### Crystals of four elements: calculated density, mean nearest-neighbour distance and density of states near the Fermi level

For 8 crystals of four elements we calculated the density, mean nearest-neighbour distance and density of states near the Fermi level with LDA, using CP2K. The results are collected in the table below. Note for newcomers: the mean atomic mass column comes from the chemical formula, not from the calculations.

```
crystal,structure,density (g/cm³),mean atomic mass (u),mean nearest-neighbour distance (Å),DOS within 0.2 eV of the Fermi level (states/eV per atom)
Cd4SnTe2S3,I4mm,6.560,91.97,2.69,0.213
Ga2GeTe2Se2,I-4m2,6.307,89.32,2.61,0.469
Zn2HgAsP,P4mm,7.222,87.45,2.50,0.367
In2BSb2P,I-4m2,5.720,85.82,2.44,0.069
CuSbI2Cl2,P3m1,5.337,85.00,2.78,0.652
Sn2NClF4,Pmmm,3.845,45.36,2.09,0.649
Al2GaPN2,P3m1,3.794,30.45,1.98,0.095
Al2B2SbN3,Amm2,3.630,29.92,1.65,0.162
```

The table shows a positive tendency between mean atomic mass and mean nearest-neighbour distance. A higher mean atomic mass mostly comes with a larger mean nearest-neighbour distance. A counterexample: Ga2GeTe2Se2 (mean atomic mass 89.32 u, mean nearest-neighbour distance 2.61 Å) and CuSbI2Cl2 (mean atomic mass 85.00 u, mean nearest-neighbour distance 2.78 Å). The mean atomic mass of Ga2GeTe2Se2 is higher, yet its mean nearest-neighbour distance is smaller. The mean nearest-neighbour distance spans a range from 1.65 Å for Al2B2SbN3 up to 2.78 Å for CuSbI2Cl2.

Keep in mind that these calculations say nothing about whether every crystal listed can actually be made. Some are known only on paper.